Using the unnamed code at the DD-PBE0 level, I obtained the minimum direct gaps for 10 crystals of three elements, as tabulated below. All structures were relaxed with r2SCAN prior to the calculations reported here. Unlike the other columns, the mean atomic mass requires no calculation and is derived from the formula alone.

```
crystal                mean atomic mass (u)  minimum direct gap (eV)
LiAlS2 (I-42d)                        24.51                     5.29
YNbO4 (C2/m)                          40.97                     6.21
ScCuS2 (I-42d)                        43.16                     2.29
LaNbO4 (C2/m)                         49.30                     5.83
AlAgS2 (I-42d)                        49.74                     3.39
BaZrN2 (P4/nmm)                       64.14                     2.06
HfRhP (half-Heusler)                 104.12                     1.23
AlGaTe5 (I-4)                        104.96                     1.87
HfRhSb (half-Heusler)                134.39                     1.92
HfRhBi (half-Heusler)                163.46                     0.45
```

YNbO4 shows the largest minimum direct gap in the table, 6.21 eV, while HfRhBi shows the smallest, 0.45 eV. In general, the mean atomic mass is lower where the minimum direct gap is larger, although the trend is not strict. An exception is found for HfRhSb and HfRhP: the minimum direct gap of HfRhSb is larger (1.92 eV against 1.23 eV), yet its mean atomic mass is higher (134.39 u against 104.12 u). Averaged over the 3 crystals that contain hafnium, the minimum direct gap is 1.20 eV. The remaining crystals average 3.85 eV.